Listed below are 12 point defects in crystals that contain gallium with their change in volume per atom, distance to the site's neighbours and density of states near the Fermi level, as obtained from PBEsol calculations in VASP 6.6.1.

| crystal | crystal structure | defect | change in volume (%) | mean distance to neighbours (Å) | DOS within 0.4 eV of the Fermi level (states/eV per atom) |
|---|---|---|---|---|---|
| Ga2SbAs | R3m | 6.25% Si | 0.26 | 2.519 | 0.107 |
| Al2Ga2Sb3As | R3m | Cd-doped, cell of 32 atoms | 0.58 | 2.730 | 0.122 |
| GaBAsP | R3m | Ge-doped, cell of 28 atoms | −0.76 | 2.242 | 0.136 |
| Ga4As3N | Cm | 16.7% Ge | −0.26 | 2.462 | 0.153 |
| Ga2AsN | R3m | 25% S | 9.47 | 2.520 | 0.179 |
| GaBSb2 | P3m1 | 11.1% Pb | 2.09 | 2.801 | 0.202 |
| GaAu | Pnma | 12.5% Si | −0.54 | 2.694 | 0.255 |
| Ga5Sb4As | R3m | 25% Te | 3.44 | 2.716 | 0.269 |
| MgGaAu | P-62m | 16.7% In | 4.46 | 2.859 | 0.340 |
| ZnAl2Ga2Pt | R3m | 25% Cd | 2.80 | 2.654 | 0.343 |
| GaInTe2 | R-3m | Pd-doped, cell of 28 atoms | −2.88 | 2.801 | 0.356 |
| Mg6GaCu | Amm2 | Mn-doped, cell of 32 atoms | −1.55 | 2.895 | 0.376 |

When the crystals are ordered by density of states near the Fermi level, the values of the change in volume per atom show no clear trend. Among the listed crystals, the change in volume per atom of Ga2AsN with 25% S is largest and that of Pd-doped GaInTe2 is smallest, with 9.47 % and −2.88 % respectively.